### Calculated substitution energy and distance to the site's neighbours of bismuth-doped crystals

Using PET-OMat-S in UPET, the substitution energy and distance to the site's neighbours were calculated for 13 bismuth-doped crystals, and these values make up the table below.

```
crystal	crystal structure	defect	substitution energy (eV)	mean distance to neighbours (Å)
Li2AgSb	Cmcm	Bi-doped, cell of 32 atoms	0.37	3.0203
In3SbP2	P3m1	Bi-doped, cell of 24 atoms	0.43	2.8742
GeSb2Se4	–	Bi-doped, sheet, cell of 28 atoms	1.18	2.8444
MgCdTe2	P3m1	Bi-doped, cell of 36 atoms	1.72	2.8380
NiS	rock salt	Bi-doped, cell of 28 atoms	0.49	2.8120
Si4Ge5Sn	Cm	Bi-doped, cell of 30 atoms	0.94	2.7507
Cu2HgSiTe4	I-42m	Bi-doped, cell of 32 atoms	0.99	2.7134
Zn3SeS2	P3m1	Bi-doped, cell of 48 atoms	2.96	2.6408
Rb2TeS	P3	Bi-doped, cell of 36 atoms	1.73	2.5442
MgHfIn2O6	P-3m1	Bi-doped, cell of 40 atoms	2.17	2.4332
Ta2NbN3	P3	Bi-doped, cell of 36 atoms	5.09	2.2875
ZnCdSnO4	Pmma	Bi-doped, cell of 28 atoms	2.15	2.2810
Si3N4	P6_3/m	Bi-doped, cell of 28 atoms	8.00	2.1254
```

The two ends of the range of distance to the site's neighbours are Bi-doped Li2AgSb, with the largest distance to the site's neighbours of 3.0203 Å, and Bi-doped Si3N4, with the smallest distance to the site's neighbours of 2.1254 Å. Crystals with a higher substitution energy tend to have a smaller distance to the site's neighbours, although this is a general tendency and not a strict rule. When Bi-doped GeSb2Se4 and Bi-doped NiS are compared, the tendency is reversed: Bi-doped GeSb2Se4 has the higher substitution energy, 1.18 eV against 0.49 eV, yet its distance to the site's neighbours is larger, 2.8444 Å against 2.8120 Å. This is not the only exception, as the values for Bi-doped MgCdTe2 and Bi-doped Si4Ge5Sn show too: at 1.72 eV, the substitution energy of Bi-doped MgCdTe2 is higher than the 0.94 eV of Bi-doped Si4Ge5Sn, but the distance to the site's neighbours of Bi-doped MgCdTe2, 2.8380 Å, is larger than the 2.7507 Å of Bi-doped Si4Ge5Sn. Among the 3 crystals that contain antimony, the distance to the site's neighbours averages 2.9130 Å, whereas the other crystals average 2.5426 Å.

It is assumed that the defects are neutral, and the energies correspond to exchanging atoms with the pure elements.